## Crystals that contain zinc: maximum atomic spin moments

For this report, 8 crystals that contain zinc were studied. Their maximum atomic spin moments, as calculated with r2SCAN in GPAW 26.7.0, are shown in the table. For the relaxation of the crystal structures, PBE was used, a different method from the one behind these values. The mean atomic mass is included for comparison. It is found from the formula rather than from the calculations.

\begin{tabular}{lrrr}
\hline
crystal & structure & mean atomic mass (u) & max. spin moment of an atom (μB) \\
\hline
CeYZn2Cu2P4 & Pm & 61.08 & 0.73 \\
Sr2ZnReO6 & Fm-3m & 52.28 & 0.79 \\
V3Zn8Pt & P4/mmm & 72.58 & 1.78 \\
ZnFe2Se4 & spinel & 70.42 & 2.44 \\
Mn3ZnC & Pm-3m & 48.44 & 3.17 \\
Mn3Zn2Al & P4/mmm & 53.76 & 3.44 \\
MnZn & CsCl type & 60.16 & 3.58 \\
Mn2ZnSe4 & spinel & 70.16 & 3.92 \\
\hline
\end{tabular}

Looking at the maximum atomic spin moment, the two ends of the range are Mn2ZnSe4 with 3.92 μB and CeYZn2Cu2P4 with 0.73 μB. The mean atomic mass and the maximum atomic spin moment do not seem to be related in any clear way for these crystals. The maximum atomic spin moment of CeYZn2Cu2P4 is 0.73 μB and that of MnZn is 3.58 μB, a clear difference, even though their mean atomic mass is nearly the same (61.08 u and 60.16 u).